A comparison of elastic constant C11, elastic constant C33 and Poisson's ratio across crystals of three elements

This table summarises the elastic constant C11, elastic constant C33 and Poisson's ratio of 10 crystals of three elements. The values are not measured but were calculated with PBE in VASP.

| crystal | C11 (GPa) | C33 (GPa) | Poisson's ratio |
|---|---|---|---|
| NiAu2Pd (P4/mmm) | 165.4 | 165.85 | 0.4197 |
| Hg3TeS2 (I-4m2) | 69.9 | 53.00 | 0.3690 |
| GaInN2 (P-4m2) | 260.1 | 202.72 | 0.2842 |
| Al3As2N (I-4m2) | 169.8 | 109.66 | 0.2724 |
| LiBS2 (I-42d) | 132.2 | 85.04 | 0.2654 |
| TiCrN2 (P4/mmm) | 499.8 | 587.68 | 0.2374 |
| TaNbB2 (P4/mmm) | 448.1 | 561.99 | 0.2298 |
| Ta2Nb3N5 (P-6m2) | 596.7 | 781.49 | 0.2170 |
| Ti3CN2 (P-3m1) | 515.8 | 500.72 | 0.2095 |
| Sc2PN (P4/mmm) | 240.8 | 263.17 | 0.2053 |

In general, the elastic constant C11 increases with the elastic constant C33, although the correspondence is not strict. NiAu2Pd departs from this trend. Its elastic constant C33 is higher than that of Al3As2N (165.85 GPa against 109.66 GPa), yet its elastic constant C11 is lower (165.4 GPa against 169.8 GPa).